# The volume per atom and density of elemental crystals from calculation

The table that follows gives calculated values of volume per atom and density for 16 elemental crystals. All calculations were run in VASP 6.6.1 with revPBE+D3(BJ).

| crystal | volume per atom (Å³) | density (g/cm³) |
|---|---|---|
| Zn (fcc) | 13.9 | 7.82 |
| Y (fcc) | 32.3 | 4.58 |
| Mg (P6_3/mmc) | 21.2 | 1.90 |
| Se (P3_121) | 23.4 | 5.61 |
| Ni (hcp) | 10.4 | 9.36 |
| Sn (C2/m) | 26.1 | 7.54 |
| Ti (hcp) | 16.0 | 4.96 |
| Si (fcc) | 12.9 | 3.60 |
| C (diamond) | 5.6 | 3.56 |
| Au (fcc) | 16.9 | 19.33 |
| Ge (P6/mmm) | 18.2 | 6.63 |
| Si (Im-3m) | 24.6 | 1.89 |
| Be (fcc) | 7.1 | 2.12 |
| Co (P6_3/mmc) | 10.5 | 9.35 |
| Ni (fcc) | 10.4 | 9.40 |
| Ge (I4_1/amd) | 18.2 | 6.63 |

In this set, knowing the density of a crystal says little about its volume per atom. Mean atomic mass divided by volume per atom gives the density. In units of u and Å³ this ratio must be multiplied by 1.6605 to express it in g/cm³. No crystal in the table exceeds Y in volume per atom (32.3 Å³), and none falls below C (5.6 Å³).